**Table of defect formation energy and density of states near the Fermi level for point defects in crystals that contain arsenic**

The table below lists the defect formation energy and density of states near the Fermi level of 15 point defects in crystals that contain arsenic, all calculated with PBE in VASP 6.6.1.

```
crystal	crystal structure	defect	defect formation energy (eV)	DOS within 0.4 eV of the Fermi level (states/eV per atom)
Ga4Sb3As	P3m1	Ga vacancy (site 3 of 4), cell of 31 atoms	1.9	0.2
Zr2As3P	Pm	As vacancy (site 4 of 6), cell of 23 atoms	2.4	0.3
GaInBiAs	Pmm2	In-on-Bi antisite, +2.4% biaxial strain in the (100) plane, cell of 32 atoms	0.2	0.2
WMoAsP3	Cm	W vacancy, cell of 35 atoms	1.9	0.3
ZrAs2	Pnma	As vacancy (8-fold site), cell of 23 atoms	-0.1	0.3
InPd5As	P4/mmm	In-on-As antisite, cell of 28 atoms	1.0	0.3
Nb4AsP3	C2	P vacancy (site 1 of 2), cell of 31 atoms	4.3	0.4
CaAl2InAs	P3m1	As-on-Ca antisite, cell of 30 atoms	2.6	0.4
CaFe2As2	I4/mmm	As interstitial, cell of 26 atoms	4.2	0.7
In3AsPN	P3m1	N vacancy, cell of 23 atoms	-0.1	0.2
Ag3As	P6_3/mmc	As interstitial, cell of 25 atoms	1.3	0.3
Cu4SbAs	P4mm	Cu-on-As antisite, cell of 24 atoms	0.6	0.3
Ta2AsP	Imm2	As vacancy, cell of 35 atoms	3.7	0.3
SrNi2As2	I4/mmm	As vacancy, +3% biaxial strain in the (001) plane, cell of 24 atoms	1.6	0.6
Nb2AsP	Imm2	As vacancy, +2% biaxial strain in the (001) plane, cell of 35 atoms	4.0	0.4
```

The 4 crystals that contain indium have a mean defect formation energy of 0.9 eV, the others one of 2.3 eV. Defect formation energy and density of states near the Fermi level tend to move together here. The crystals with a higher defect formation energy mostly show a higher density of states near the Fermi level. This does not hold for the Ga vacancy in Ga4Sb3As and the As vacancy in ZrAs2, though: the defect formation energy of the Ga vacancy in Ga4Sb3As is higher (1.9 eV compared with -0.1 eV), yet its density of states near the Fermi level is lower than that of the As vacancy in ZrAs2 (0.2 states/eV per atom compared with 0.3 states/eV per atom).

Note on the defects: they are neutral, and atoms are exchanged with the pure elements in the energies.